For 7 crystals of space group Pmma, the table gives Poisson's ratio and volume per atom as calculated with HSE06 in the unnamed plane-wave code.

| crystal | Poisson's ratio | volume per atom (Å³) |
|---|---|---|
| ZrTaV4 | 0.3926 | 15.56 |
| IrW | 0.2714 | 14.72 |
| CoW | 0.3583 | 12.66 |
| ZrTaN2 | 0.2597 | 11.11 |
| TaMoN2 | 0.2711 | 10.15 |
| TaVB4 | 0.1931 | 8.41 |
| VWB4 | 0.2523 | 8.18 |

The volume per atom ranges from 8.18 Å³ for VWB4 to 15.56 Å³ for ZrTaV4. Poisson's ratio and volume per atom tend to rise together, with a higher Poisson's ratio mostly paired with a larger volume per atom. Exceptions exist. For CoW, the Poisson's ratio is 0.3583 and the volume per atom 12.66 Å³, for IrW they are 0.2714 and 14.72 Å³, so the Poisson's ratio of CoW is higher while its volume per atom is smaller.